**Crystals of four elements: calculated elastic constant C13 and Young's modulus**

The following data cover 15 crystals of four elements. For each crystal they give the elastic constant C13 and Young's modulus, calculated with PBE in VASP 6.6.1.

```
crystal             C13 (GPa)  Young's modulus (GPa)
GaInBi2O6 (P-6m2)         115                    115
MgSc2SiO6 (P-6m2)         112                    130
CaTi2SnO6 (P4/mmm)        108                    238
Sc2AlInN4 (P3m1)          108                    148
LuGaIn2O6 (P-6m2)          95                    146
WMoSi2Ge2 (P4mm)           88                    367
Sc2GaInO6 (P-3m1)          76                    113
TiSnPb2O6 (P4mm)           53                     78
LiSn2SbO6 (R3)             40                    104
ZnCd2HgSe4 (P3m1)          32                     42
Ba2SrTi3O9 (P3m1)          31                    110
AlGa2SbAs2 (P3m1)          26                     85
GaIn2Sb2As (P3m1)          22                     59
Al3Ga2InSb6 (P31m)         21                     67
KNaHI (P4mm)                5                     11
```

The Young's modulus ranges from 11 GPa for KNaHI to 367 GPa for WMoSi2Ge2. In most cases, a higher elastic constant C13 goes with a higher Young's modulus. The trend does not hold for GaInBi2O6 relative to WMoSi2Ge2. The elastic constant C13 is higher for GaInBi2O6 (115 GPa) than for WMoSi2Ge2 (88 GPa). The Young's modulus of GaInBi2O6 (115 GPa) is nonetheless lower than that of WMoSi2Ge2 (367 GPa). TiSnPb2O6 likewise breaks the pattern relative to Ba2SrTi3O9. It has the higher elastic constant C13 of the two, 53 GPa compared with 31 GPa. Its Young's modulus is nonetheless lower, 78 GPa compared with 110 GPa.